We calculated the maximum gap near the Fermi level and change in volume per atom of 14 aluminium-doped crystals. The method was PBEsol, and the program was the unnamed code.

| crystal | crystal structure | defect | max. gap near the Fermi level (eV) | change in volume (%) |
|---|---|---|---|---|
| Ge3Sn3N8 | Pm | Al-doped, cell of 28 atoms | 0.775 | 0.744 |
| Ti3PbO8 | Cmmm | Al-doped, cell of 48 atoms | 1.054 | -2.624 |
| PtN2 | Pa-3 | Al-doped, cell of 48 atoms | 1.454 | -0.222 |
| MgZn2Te3 | Imm2 | Al-doped, cell of 30 atoms | 1.441 | 1.496 |
| Zn2SeS | P3m1 | Al-doped, cell of 32 atoms | 1.333 | 1.155 |
| LaLuY2O6 | Pm | Al-doped, cell of 30 atoms | 3.940 | -0.271 |
| MgZn3O4 | Pm | Al-doped, cell of 32 atoms | 1.242 | 0.057 |
| GaP | wurtzite | Al-doped, cell of 48 atoms | 1.321 | 0.093 |
| MgZn2CdS4 | P3m1 | Al-doped, cell of 32 atoms | 1.928 | -0.339 |
| ZnCd4Te4Se | I-4m2 | Al-doped, cell of 50 atoms | 0.589 | -0.013 |
| SnSiO4 | Cmmm | Al-doped, cell of 48 atoms | 2.392 | -1.681 |
| Bi2SeO2 | I4/mmm | Al-doped, cell of 25 atoms | 0.651 | -1.045 |
| SiGe | R3m | Al-doped, +0.5% biaxial strain in the (0001) plane, cell of 32 atoms | 0.297 | 0.340 |
| Zn2CdTe3 | P6_3mc | Al-doped, cell of 36 atoms | 0.681 | 1.143 |

No clear trend links the maximum gap near the Fermi level to the change in volume per atom here. Al-doped PtN2 and Al-doped MgZn2Te3 are almost equal in maximum gap near the Fermi level. They are far apart in change in volume per atom: -0.222 % against 1.496 %. Their values of maximum gap near the Fermi level are 1.454 eV and 1.441 eV.